Results for crystals that contain lanthanum: density and mean nearest-neighbour distance

Below are density and mean nearest-neighbour distance for 10 crystals that contain lanthanum. These are calculated values, obtained with PBEsol in VASP. Mean atomic masses are given from the formula and are not calculation results.

```
crystal     structure  density (g/cm³)  mean nearest-neighbour distance (Å)  mean atomic mass (u)
La2Br3Cl3         P-6              4.7                                2.980                    78
LaAl3Cu          I4mm              4.9                                2.577                    57
LaScAlGaO6         R3              5.8                                1.981                    38
LaYMgO4          I4mm              6.0                                2.063                    45
LiLaSn2O6      P4/mmm              6.0                                2.173                    48
SrLa2Cu2O6     I4/mmm              6.8                                2.116                    54
LaZnSbO        P4/nmm              6.9                                2.547                    86
BaLaCd10         Pmmm              7.8                                3.004                   117
LaTaO4           C2/c              7.9                                1.989                    64
LaTa2TlO7      P4/mmm              8.2                                2.105                    74
```

BaLaCd10 and LaScAlGaO6 mark the two ends of the mean nearest-neighbour distance range. The value is 3.004 Å for BaLaCd10 and 1.981 Å for LaScAlGaO6. A higher mean atomic mass tends to go with a larger mean nearest-neighbour distance. This is a tendency, not a strict rule. An exception: LaTaO4 has a higher mean atomic mass than LiLaSn2O6 (64 u against 48 u), yet its mean nearest-neighbour distance of 1.989 Å is smaller than the 2.173 Å of LiLaSn2O6. Another case is LaTa2TlO7 compared with LaAl3Cu. LaTa2TlO7 has the higher mean atomic mass of the two, 74 u, while LaAl3Cu has 57 u. However, the mean nearest-neighbour distance of LaTa2TlO7 is 2.105 Å, which is smaller than the value for LaAl3Cu, 2.577 Å.